For this report I calculated the defect formation energy and outward shift of the neighbours of 13 point defects in crystals that contain rhodium, using PET-OMAD-S in UPET 0.3.1, and the results are gathered in the table below.

```
crystal      crystal structure                                                                                          defect  defect formation energy (eV)  mean outward shift of neighbours (Å)
LiAl2Rh                Heusler                                                                    Rh vacancy, cell of 31 atoms                         2.920                                 0.027
Al5Rh                     Amm2                                                                    Rh vacancy, cell of 35 atoms                         2.906                                -0.018
Al3Rh2Ru                P4/mmm                                              Ru-on-Al antisite (14-fold site), cell of 24 atoms                         2.870                                 0.009
LaRhGe3                   Fmm2                    Ge-on-Rh antisite, +1.2% biaxial strain in the (110) plane, cell of 25 atoms                         2.855                                 0.121
Zr2Rh                   I4/mcm                                                                    Rh vacancy, cell of 23 atoms                         2.655                                -0.041
LiHf2InRh4                R-3m                                Rh vacancy (next to 4 Hf, 1 In, 3 Li and 6 Rh), cell of 31 atoms                         2.242                                -0.013
CuRh2S4                 spinel                                                                    Cu vacancy, cell of 27 atoms                         1.595                                 0.001
Al6NiRh2Ru3               Immm                                                     Ru vacancy (14-fold site), cell of 23 atoms                         1.336                                -0.017
Al4RhRu3                 Im-3m                                                             Al-on-Rh antisite, cell of 32 atoms                         1.311                                 0.097
HfRh3               Cu3Au type                                                                    Rh vacancy, cell of 31 atoms                         1.194                                -0.012
Pt5Rh3                  I4/mmm  Rh vacancy (next to 10 Pt and 2 Rh), −0.5% biaxial strain in the (001) plane, cell of 31 atoms                         1.026                                -0.034
ScRh3B                   Pm-3m                                                             Sc-on-Rh antisite, cell of 40 atoms                         0.626                                 0.121
Al3Rh               Cu3Au type                                                                    Al vacancy, cell of 31 atoms                         0.518                                -0.039
```

Although the defect formation energy of the Rh vacancy in Al5Rh (2.906 eV) is very close to that of the Ge-on-Rh antisite in LaRhGe3 (2.855 eV), the outward shift of the neighbours is quite different: -0.018 Å against 0.121 Å. I could not find a clear connection between the defect formation energy and the outward shift of the neighbours in these results. The defects are neutral, and their energies are given for atoms exchanged with the pure elements.